# Band gaps for crystals that contain silicon, as calculated

Calculations with evGW0@r2SCAN in VASP 6.6.1 give the band gaps for the 9 crystals that contain silicon in the table below. The atomic positions and cell shapes come from an earlier relaxation with HSE06. The mean atomic mass is fixed by the composition, so it is given here without any calculation.

```
crystal             band gap (eV)  mean atomic mass (u)
SiO2 (P6_3/mmc)               8.9                  20.0
TiSi3O8 (P3m1)                8.4                  21.7
Si3Sn3N8 (C2)                 2.9                  39.5
InCuSi2O6 (R3)                2.5                  33.1
MgSiP2 (I-42d)                2.2                  28.6
MgGa2SiAs4 (I-4)              1.4                  61.4
Ga2CdSiAs4 (I-42m)            1.4                  72.5
SiGe (P6_3mc)                 1.1                  50.4
SiSn (P6_3mc)                 1.0                  73.4
```

Crystals with a larger band gap mostly have a lower mean atomic mass. Si3Sn3N8 and MgSiP2 go against this. Although Si3Sn3N8 has the larger band gap of the two (2.9 eV and 2.2 eV), its mean atomic mass of 39.5 u is higher than the 28.6 u of MgSiP2. The band gap is largest for SiO2, at 8.9 eV, and smallest for SiSn, at 1.0 eV.